Calculated ionisation energy, band gap and electron affinity for films that contain tellurium

The table lists ionisation energy, band gap and electron affinity for 10 films that contain tellurium. All values were calculated at the LDA level with CP2K. The calculations use structures previously relaxed with PBEsol.

| crystal | crystal structure | film | ionisation energy (eV) | band gap (eV) | electron affinity (eV) |
|---|---|---|---|---|---|
| KAlTe2(101) | I4/mcm | 5.3 Å | 4.69 | 2.117 | 2.6 |
| CdTe(11-20) | wurtzite | 4.6 Å | 5.73 | 2.404 | 3.3 |
| SnTe(001) | rock salt | 6.3 Å | 4.17 | 0.519 | 3.7 |
| Pb5TeSeS3(11-20) | R3m | 8.6 Å | 4.90 | 1.046 | 3.9 |
| InCuTe2(110) | I-42d | 8.7 Å | 4.86 | 0.747 | 4.1 |
| Sn2TeSe(11-20) | R-3m | 8.7 Å | 4.79 | 0.534 | 4.3 |
| NaBiTe2(11-20) | R3m | 10.5 Å | 5.16 | 0.880 | 4.3 |
| Pb2TeSe(110) | Pmc2_1 | 9.6 Å | 4.77 | 0.359 | 4.4 |
| ZrInAgTe3(010) | P2_1/m | 8.2 Å | 5.20 | 0.691 | 4.5 |
| GaIn3Te4(100) | I-42m | 8.3 Å | 5.12 | 0.409 | 4.7 |

The largest electron affinity in the table is that of GaIn3Te4(100) (4.7 eV), the smallest that of KAlTe2(101) (2.6 eV). A larger band gap mostly goes with a smaller electron affinity. NaBiTe2(11-20) and SnTe(001) do not follow this tendency. The band gap of NaBiTe2(11-20) is larger (0.880 eV vs. 0.519 eV), yet its electron affinity is larger than that of SnTe(001) (4.3 eV vs. 3.7 eV). Mean electron affinity: 4.4 eV for the 3 crystals that contain indium, 3.8 eV for the rest.